### Point defects in crystals that contain phosphorus: change in volume per atom, maximum gap near the Fermi level and distance to the site's neighbours

Calculations with PBEsol, performed in VASP 6.6.1, provide the change in volume per atom, maximum gap near the Fermi level and distance to the site's neighbours of the 10 point defects in crystals that contain phosphorus tabulated below.

```
crystal     crystal structure                                                               defect  change in volume (%)  max. gap near the Fermi level (eV)  mean distance to neighbours (Å)
GaP                     I-4m2                    12.5% Zn, +1.5% biaxial strain in the (001) plane                -0.479                                1.10                            2.340
Al2GaP3                  P3m1                                           Sn-doped, cell of 24 atoms                 1.721                                1.44                            2.524
RbSn2P3O12                R-3                                           Pb-doped, cell of 36 atoms                 1.122                                2.50                            2.159
Al5GaP3N3                  Cm                                            C-doped, cell of 36 atoms                 0.410                                0.20                            1.966
AlIn4P5                   I-4                                           Te-doped, cell of 30 atoms                 2.987                                0.93                            2.846
Al2AsP                  P-4m2                                                               25% Te                 2.519                                1.03                            2.699
AlInP2                     Cm                                                             16.7% Zn                -2.192                                1.39                            2.383
AlGaIn3P5                Imm2                                                               20% Se                 4.957                                0.42                            2.653
GaInAsP                 P-4m2  Mg-doped, +1.5% biaxial strain in the (001) plane, cell of 32 atoms                 0.869                                0.37                            2.544
Al3AsP2                  C222                                           Ga-doped, cell of 24 atoms                -0.119                                1.22                            2.391
```

Comparing the columns for distance to the site's neighbours and maximum gap near the Fermi level reveals no consistent trend. For the rest of the table the mean maximum gap near the Fermi level is 1.41 eV, whereas for the 5 crystals that contain gallium it is 0.71 eV.

The largest maximum gap near the Fermi level in the table belongs to Pb-doped RbSn2P3O12 (2.50 eV), whereas the smallest maximum gap near the Fermi level is found for C-doped Al5GaP3N3 (0.20 eV). The crystals Sn-doped Al2GaP3 and Mg-doped GaInAsP have nearly the same distance to the site's neighbours (2.524 Å and 2.544 Å) but clearly different values of maximum gap near the Fermi level (1.44 eV and 0.37 eV).